We calculated basal-plane Drude plasma energy, longitudinal speed of sound and basal-plane product of resistivity and mean free path for 14 crystals of the WC type. The method was PBEsol, and the program was VASP 6.6.1.

```
crystal  basal-plane Drude plasma energy (eV)  longitudinal speed of sound (km/s)  basal-plane product of resistivity and mean free path (×10⁻¹⁶ Ω m²)
AlAg                                    6.728                                 4.7                                                                 12.8
CuAg                                    8.585                                 4.4                                                                  7.6
CuIr                                    6.758                                 4.9                                                                  5.8
CoCu                                    6.770                                 5.6                                                                  5.3
CuPt                                    7.717                                 4.6                                                                  6.8
WN                                      8.274                                 6.3                                                                  5.4
RuMo                                    7.645                                 6.5                                                                  5.4
NbP                                     1.994                                 7.4                                                                 46.0
CrC                                     3.673                                10.5                                                                 15.0
WC                                      3.368                                 7.1                                                                 23.5
MoGe                                    3.030                                 6.0                                                                 24.4
AuRu                                    6.316                                 4.5                                                                  6.2
VN                                      1.819                                10.7                                                                 43.8
MoC                                     4.448                                 9.0                                                                 15.1
```

On the whole, the basal-plane Drude plasma energy drops as the longitudinal speed of sound rises. The tendency does not hold for WN and AuRu. WN has a higher longitudinal speed of sound (6.3 km/s vs. 4.5 km/s). Its basal-plane Drude plasma energy is nonetheless higher (8.274 eV vs. 6.316 eV). In the series CrC 10.5 km/s, MoC 9.0 km/s, WC 7.1 km/s, one element moves down a group. The longitudinal speed of sound falls at each step. The 3 crystals that contain carbon have a mean longitudinal speed of sound of 8.9 km/s. The others average 6.0 km/s. VN has the highest longitudinal speed of sound in the table, at 10.7 km/s. CuAg has the lowest, at 4.4 km/s.